# Maximum zone-centre phonon frequency without LO shift, minimum optical phonon frequency, volume per atom and shear modulus: calculated values for crystals that contain tin

The 10 crystals that contain tin in this table are compared by maximum zone-centre phonon frequency without LO shift, minimum optical phonon frequency, volume per atom and shear modulus. The calculations used PET-MAD-S 1.6 and were run in UPET 0.3.1.

| crystal | max. phonon at Γ, no LO shift (cm⁻¹) | min. optical phonon at Γ (cm⁻¹) | volume per atom (Å³) | shear modulus (GPa) |
|---|---|---|---|---|
| Ca3La3Sn2 (Pmmm) | 200.2 | 36 | 31.8 | 17.63 |
| Ge5SnTe6 (Pm) | 161.3 | 38 | 28.9 | 20.50 |
| LiSn2As2 (R-3m) | 230.6 | 36 | 23.5 | 18.80 |
| SnP (I4mm) | 270.8 | 205 | 22.4 | 37.63 |
| Ga2SnPbAs2P2 (Cm) | 299.0 | 18 | 21.9 | 28.22 |
| InAuPd2Sn (P3m1) | 202.9 | 56 | 19.4 | 28.73 |
| Ni3Sn2P2 (R-3m) | 403.6 | -27 | 15.6 | 35.53 |
| MgSnN2 (R3m) | 697.3 | 135 | 14.1 | 64.17 |
| SiSn2C5 (P3m1) | 1087.8 | 73 | 12.3 | 23.73 |
| Si7SnC8 (R3m) | 921.5 | 78 | 11.1 | 154.89 |

No crystal in the table exceeds the shear modulus of Si7SnC8, which is 154.89 GPa, and none falls below that of Ca3La3Sn2, which is 17.63 GPa. As a rule, a higher shear modulus goes with a smaller volume per atom, though not in every case. SnP and SiSn2C5 run against this tendency. Although the shear modulus of SnP is higher, 37.63 GPa as against 23.73 GPa, its volume per atom (22.4 Å³) is larger than that of SiSn2C5 (12.3 Å³). Where a phonon frequency in the table is negative, it is to be read as imaginary, and the structure is then not stable in this form.